Using GPAW and PBE, I worked out the minimum direct gap and ionisation energy of 6 films that contain aluminium. The results are gathered in the table. The structures themselves come from an earlier relaxation with LDA.

```
crystal                crystal structure                     film  minimum direct gap (eV)  ionisation energy (eV)
AlN(10-10)                      wurtzite                    5.4 Å                     2.70                    5.62
AlGaO3(11-20)                        R3c                    7.3 Å                     2.35                    7.04
AlAs(10-10)                            –  14 Å, As at the surface                     1.71                    5.18
Al2Ga2In2SbAs5(11-20)                  –   8 Å, Sb at the surface                     1.45                    4.81
ScAlN2(110)                       P4/mmm                   12.8 Å                     1.22                    3.53
Al4SbAs3(10-10)                        –  14 Å, Sb at the surface                     0.89                    4.25
```

If I sort the table by minimum direct gap, AlN(10-10) comes out on top at 2.70 eV and Al4SbAs3(10-10) at the bottom at 0.89 eV. The ionisation energy and the minimum direct gap largely move in step: the higher the one, the larger the other, as a rule. AlGaO3(11-20) and AlN(10-10) break the pattern. With 7.04 eV, AlGaO3(11-20) has the higher ionisation energy (against 5.62 eV for AlN(10-10)), while its minimum direct gap of 2.35 eV is smaller than the 2.70 eV of AlN(10-10). On average, the minimum direct gap is 1.35 eV for the 3 crystals that contain arsenic and 2.09 eV for the rest.